Computed mean nearest-neighbour distance, density and density of states near the Fermi level for crystals of space group P4/mmm

Calculations with r2SCAN+SOC in the unnamed code have now been completed for 10 crystals of space group P4/mmm, and the table presents the resulting mean nearest-neighbour distance, density and density of states near the Fermi level.

```
crystal    mean nearest-neighbour distance (Å)  density (g/cm³)  DOS within 0.2 eV of the Fermi level (states/eV per atom)
BaNaZr2O6                                2.259              5.0                                                      0.577
TiMoSi4                                  2.615              5.2                                                      0.309
Y3Zn2Cu                                  3.041              5.8                                                      0.757
Y3Zn2Ag                                  3.092              6.1                                                      0.767
Ti3Al2W                                  2.742              6.6                                                      0.611
TiTaAl5W                                 2.767              7.2                                                      0.435
Y3Zn2Au                                  3.072              7.3                                                      0.673
Nb5Mo3                                   2.775              9.2                                                      0.815
TaMo7                                    2.738             11.1                                                      0.482
AgPt5                                    2.780             19.2                                                      1.243
```

Among all entries, the density of states near the Fermi level is highest for AgPt5, with 1.243 states/eV per atom, and lowest for TiMoSi4, with 0.309 states/eV per atom. Where the density of states near the Fermi level is higher, the mean nearest-neighbour distance is usually larger too. The comparison of Nb5Mo3 with Y3Zn2Au runs against this tendency. Although the density of states near the Fermi level of Nb5Mo3 is higher, at 0.815 states/eV per atom compared with 0.673 states/eV per atom, its mean nearest-neighbour distance of 2.775 Å is smaller than the 3.072 Å of Y3Zn2Au. The series Y3Zn2Cu 0.757 states/eV per atom, Y3Zn2Ag 0.767 states/eV per atom, Y3Zn2Au 0.673 states/eV per atom differs only in one element, taken from successive rows of the same group. Its density of states near the Fermi level, however, does not vary monotonically.